Calculations with SCAN in VASP 6.6.1 were carried out for 11 crystals of space group C2/m. The table gives the resulting band gaps. Prior to these calculations, all structures were relaxed with PBEsol. Unlike the other columns, the mean atomic mass is derived from the formula alone and was not calculated.

```
crystal     band gap (eV)  mean atomic mass (u)
ScInO3              3.475                 41.55
SrScFe4Ge4          0.000                 64.65
ScGaO3              4.061                 32.54
GePb2C3             0.000                 87.18
MgSiO3              5.340                 20.08
ScAlO3              4.831                 23.99
BiS2                1.176                 91.03
Mg6SbAsP2           0.000                 40.45
W3MoSi8             0.000                 72.68
Mg2ZnO3             3.424                 27.00
LaMg2TaO6           3.635                 46.45
```

The sequence ScAlO3 4.831 eV, ScGaO3 4.061 eV, ScInO3 3.475 eV replaces one element by the next heavier member of its group, and the band gap decreases at every step. There is a general tendency for the mean atomic mass to be lower in crystals with a larger band gap. One departure from the trend concerns BiS2 and SrScFe4Ge4. With a band gap of 1.176 eV, BiS2 lies above SrScFe4Ge4 at 0.000 eV, but its mean atomic mass, 91.03 u, is higher than that of SrScFe4Ge4, 64.65 u. For the 6 crystals that contain oxygen, the band gap averages 4.128 eV. The corresponding figure for the other crystals is 0.235 eV.